Covered here: 14 point defects in crystals that contain bismuth, each with its maximum gap near the Fermi level and maximum atomic spin moment as calculated by r2SCAN+D3(BJ) in GPAW.

```
crystal    crystal structure                                     defect  max. gap near the Fermi level (eV)  max. spin moment of an atom (μB)
NaBiAsBr                 R3m               Br vacancy, cell of 27 atoms                                0.52                             0.063
BiTeI                   P3m1               Bi vacancy, cell of 26 atoms                                1.14                             0.326
BiSBr                   Pnma                 Ge-doped, cell of 24 atoms                                1.01                             0.185
CuBiSCl2                Cmcm                                     25% Zr                                0.36                             0.560
BiSeI                   Pnma                  S-doped, cell of 24 atoms                                1.32                             0.385
BiSbTeSe2                R3m                                     25% Ti                                0.54                             0.750
BiSI                    Pnma                 Se-doped, cell of 24 atoms                                1.34                             0.347
BiTeCl                P6_3mc                 Se-doped, cell of 24 atoms                                1.19                             0.173
Bi2BrClO2               P4mm                 Pb-doped, cell of 24 atoms                                2.19                             0.189
BiBr3                   C2/m                 Sn-doped, cell of 32 atoms                                1.55                             0.235
BiClO                 P4/nmm               Cl vacancy, cell of 23 atoms                                2.56                             0.049
BiI                     C2/m  I vacancy (site 1 of 2), cell of 23 atoms                                0.41                             0.115
BiIO                  P4/nmm                 Sn-doped, cell of 24 atoms                                0.67                             0.267
BiSCl                   Pnma               Bi vacancy, cell of 23 atoms                                0.74                             0.145
```

Among all entries, the Cl vacancy in BiClO shows the largest maximum gap near the Fermi level (2.56 eV) and CuBiSCl2 with 25% Zr the smallest (0.36 eV). Comparing maximum gap near the Fermi level with maximum atomic spin moment across the entries reveals no clear pattern. Of the entries, 3 contain oxygen. Their mean maximum gap near the Fermi level is 1.81 eV, against 0.92 eV for the remainder.